Computed minimum direct gap and volume per atom of selected crystals of four elements

The following table summarises the minimum direct gap and volume per atom of 15 crystals of four elements, each calculated with r2SCAN as implemented in VASP.

```
crystal       structure  minimum direct gap (eV)  volume per atom (Å³)
Cs2GeSnCl6           Pm                    3.897                  35.5
Zn2CdHg3Te6          Cm                    0.419                  33.0
Sn2Pb3Te3Se2       I4mm                    0.320                  31.9
Cs2LiLuCl6         R-3m                    5.877                  28.8
MgCd2HgS4          P3m1                    1.175                  24.9
GaInCdS4           P222                    1.998                  24.4
Al3Ga2In2As7      I-4m2                    1.236                  24.3
Al3GaAs2P2           Pm                    1.787                  21.6
Hf2Pt2SeS7           Cm                    1.108                  21.5
AuCSN            P6_3mc                    1.405                  21.1
RbScHf2O6        P4/mmm                    2.090                  14.8
ZrHfPb2O6        P4/mmm                    2.881                  14.1
AlGaIn3N5           R3m                    0.593                  13.7
LaLuSi2O7            C2                    5.282                  13.5
HfSi4GeN8            Pm                    3.442                  11.7
```

The volume per atom ranges from 11.7 Å³ for HfSi4GeN8 to 35.5 Å³ for Cs2GeSnCl6. Knowing the volume per atom of a crystal in this set tells one little about its minimum direct gap. Although the volume per atom of AlGaIn3N5 (13.7 Å³) is close to that of LaLuSi2O7 (13.5 Å³), the two differ clearly in minimum direct gap, with 0.593 eV and 5.282 eV.